## Films that contain phosphorus, calculated band gap, work function, mean nearest-neighbour distance and surface energy

Values of band gap, work function, mean nearest-neighbour distance and surface energy for 7 films that contain phosphorus are given below. They were calculated with the unnamed plane-wave code at the r2SCAN+rVV10 level.

| crystal | crystal structure | film | band gap (eV) | work function (eV) | mean nearest-neighbour distance (Å) | surface energy (J/m²) |
|---|---|---|---|---|---|---|
| CoP2(010) | P2_1/c | 8.3 Å | 0.000 | 5.3 | 2.1581 | 2.066 |
| Ta2BP(11-20) | R-3m | 6.7 Å | 0.000 | 4.6 | 2.2661 | 2.849 |
| Ca4P2O(100) | I4/mmm | 6.8 Å | 0.000 | 3.2 | 2.5054 | 1.231 |
| ZrRuP(001) | Pnma | 3.6 Å | 0.000 | 3.3 | 2.4066 | 2.426 |
| YP5(001) | P2_1/m | 15.5 Å | 0.000 | 3.9 | 2.2855 | 1.744 |
| GaNi7P2(100) | I4/mmm | 7.2 Å | 0.000 | 4.8 | 2.2311 | 2.144 |
| ScAl2GaP4(110) | P4/mmm | 7.7 Å | 0.000 | 4.7 | 2.4783 | 0.783 |

Crystals with a larger mean nearest-neighbour distance mostly have a smaller work function. The tendency does not hold for ScAl2GaP4(110) and YP5(001). Here ScAl2GaP4(110) has the larger mean nearest-neighbour distance, 2.4783 Å against 2.2855 Å, but a larger work function, 4.7 eV against 3.9 eV. Of all crystals listed, Ca4P2O(100) has the largest mean nearest-neighbour distance (2.5054 Å) and CoP2(010) the smallest (2.1581 Å).